### Crystals that contain oxygen: density, longitudinal speed of sound and Young's modulus

The table below lists the density, longitudinal speed of sound and Young's modulus of 9 crystals that contain oxygen, calculated with SevenNet-0+D3(BJ) in SevenNet.

| crystal | structure | density (g/cm³) | longitudinal speed of sound (km/s) | Young's modulus (GPa) |
|---|---|---|---|---|
| ScTaPb2O6 | Amm2 | 8.81 | 4.452 | 123.05 |
| KTaO3 | R-3 | 5.83 | 4.473 | 81.78 |
| SiSnPb2O8 | Cmm2 | 7.96 | 5.560 | 181.31 |
| Ba2TiPbO6 | P4/mmm | 7.20 | 5.720 | 198.64 |
| SrZr2PbO6 | Cmmm | 6.67 | 6.258 | 204.75 |
| TaNbGa2O8 | Cm | 5.88 | 6.477 | 154.49 |
| SnSiO4 | F-43m | 2.57 | 7.245 | 65.06 |
| HfTi2SiO8 | Immm | 5.78 | 7.807 | 259.18 |
| Si6GeSnO16 | C2/m | 4.94 | 9.897 | 402.64 |

- As a rule, the higher the longitudinal speed of sound, the lower the density, though not without exceptions.
- KTaO3 and Ba2TiPbO6 break the rule: Ba2TiPbO6 has a higher longitudinal speed of sound (5.720 km/s against 4.473 km/s) and still a higher density (7.20 g/cm³ against 5.83 g/cm³).
- ScTaPb2O6 and KTaO3 have nearly the same longitudinal speed of sound (4.452 km/s and 4.473 km/s), but their density differs clearly: 8.81 g/cm³ against 5.83 g/cm³.
- ScTaPb2O6 has the highest density, 8.81 g/cm³, and SnSiO4 the lowest, 2.57 g/cm³.
- Averaged over the 4 crystals that contain lead, the density is 7.66 g/cm³. The remaining crystals average 5.00 g/cm³.